The table lists 8 crystals of space group P-62m that contain lead together with their elastic constant C13 and lattice parameter a. All values were calculated with PET-OMat-S in UPET.

| crystal | C13 (GPa) | a (Å) |
|---|---|---|
| ThNiPb | 75 | 7.48 |
| ThPtPb | 84 | 7.77 |
| ThCoPb | 85 | 7.46 |
| Mg10InPb | 25 | 5.55 |
| Li6CoPb2 | 3 | 7.99 |
| LiMg10Pb | 19 | 5.53 |
| ThIrPb | 93 | 7.70 |
| Mg10ZnPb | 24 | 5.47 |

The largest lattice parameter a in the table belongs to Li6CoPb2, at 7.99 Å. The smallest belongs to Mg10ZnPb, at 5.47 Å. Sorting by the lattice parameter a does not put the elastic constant C13 in any clear order. The two quantities appear unrelated here. Some crystals here contain magnesium, namely 3 of them. Their lattice parameter a averages 5.52 Å. The rest average 7.68 Å.